The rows hold 17 crystals that contain zirconium. Their mean nearest-neighbour distance and density are calculated values, obtained with MACE-MPA-0+D3(BJ) in MACE 0.3.16. The mean atomic masses need no calculation. The formulas fix them.

| crystal | structure | mean nearest-neighbour distance (Å) | mean atomic mass (u) | density (g/cm³) |
|---|---|---|---|---|
| ZrTiSi2N4O2 | P1 | 1.7172 | 28 | 3.3 |
| ZrSiN2O | Cc | 1.7298 | 33 | 3.5 |
| Zr2SiPbO8 | I-4m2 | 1.8880 | 45 | 5.9 |
| ZrHfTiSiO8 | P2 | 1.8885 | 39 | 5.4 |
| Zr3Ge3N8 | Imm2 | 1.9624 | 43 | 5.9 |
| ZrTi3S5O3 | Amm2 | 2.0876 | 37 | 3.6 |
| CaZr3Pb2O9 | P4mm | 2.1352 | 58 | 6.5 |
| Sr4ZrHf3O12 | P4/m | 2.1839 | 58 | 7.0 |
| Sr2ZrHfO6 | P4/m | 2.1900 | 54 | 6.4 |
| Sr2ZrSnO6 | Fm-3m | 2.2227 | 48 | 5.7 |
| BaSrZrSnO6 | Pmm2 | 2.2229 | 53 | 6.1 |
| BaSrZrHfO6 | P4/nmm | 2.2428 | 59 | 6.7 |
| ZrHfTiSiS8 | I-4 | 2.2952 | 50 | 4.4 |
| Zr5SeS9 | P3m1 | 2.5687 | 55 | 4.1 |
| ZrSiS | P4/nmm | 2.5911 | 50 | 5.1 |
| ZrHfSe4 | Pc | 2.6483 | 98 | 7.3 |
| ZrHfSe4 | P2/m | 2.6702 | 98 | 6.7 |

Sort the rows by mean atomic mass, and the mean nearest-neighbour distance mostly rises along with it. One exception is CaZr3Pb2O9. Its mean atomic mass is higher than that of ZrHfTiSiS8, 58 u against 50 u. Yet its mean nearest-neighbour distance is smaller, 2.1352 Å against 2.2952 Å. The mean nearest-neighbour distance of ZrHfSe4 (P2/m) is the largest here, at 2.6702 Å. That of ZrTiSi2N4O2 is the smallest, at 1.7172 Å. These calculations do not show whether all of these crystals can be made. Some exist only on paper.